On the densities of states near the Fermi level of crystals that contain tantalum

Calculations with PBE in GPAW with local orbitals yield the densities of states near the Fermi level for 7 crystals that contain tantalum. These values make up the table. Before these calculations, the structures were relaxed with PBEsol. The mean atomic mass in the table comes from the chemical formula, not from the calculations.

| crystal | mean atomic mass (u) | DOS within 0.2 eV of the Fermi level (states/eV per atom) |
|---|---|---|
| TaVS5 (I4mm) | 56.0 | 0.58 |
| TaSiC2 (P6_3mc) | 58.3 | 0.36 |
| TaSiC2 (P3m1) | 58.3 | 0.49 |
| TaNb2N3 (P-3m1) | 68.1 | 0.41 |
| TiTaNb2Co4 (Amm2) | 81.3 | 0.91 |
| Ta2Co5Ir (Amm2) | 106.1 | 0.85 |
| Ta2C (CdI2 type) | 124.6 | 0.23 |

Among these crystals, TiTaNb2Co4 reaches the highest density of states near the Fermi level. The crystal with the lowest density of states near the Fermi level is Ta2C. The density of states near the Fermi level does not follow the mean atomic mass in any evident way. A mean density of states near the Fermi level of 0.36 states/eV per atom holds for the 3 crystals that contain carbon. The rest have a mean of 0.69 states/eV per atom.